### Crystals that contain lithium: Young's modulus and Poisson's ratio

This table contains calculated values of the Young's modulus and Poisson's ratio for 6 crystals that contain lithium. The calculations were made with optB88-vdW in VASP.

| crystal | structure | Young's modulus (GPa) | Poisson's ratio |
|---|---|---|---|
| Li2S | antifluorite | 79.8 | 0.181 |
| Li2Se | antifluorite | 64.3 | 0.190 |
| LiAlAg2 | Heusler | 84.6 | 0.311 |
| Li2Te | antifluorite | 46.0 | 0.214 |
| Li2O | antifluorite | 165.2 | 0.166 |
| LiInAg2 | Heusler | 43.6 | 0.384 |

The Poisson's ratio mostly decreases as the Young's modulus increases. LiAlAg2 does not follow this tendency. Compared with Li2Se, it has the higher Young's modulus (84.6 GPa against 64.3 GPa), but the higher Poisson's ratio (0.311 against 0.190). The Poisson's ratio ranges from 0.166 for Li2O to 0.384 for LiInAg2. The series Li2O 0.166, Li2S 0.181, Li2Se 0.190, Li2Te 0.214 follows one element down its group, and the Poisson's ratio is higher at each step.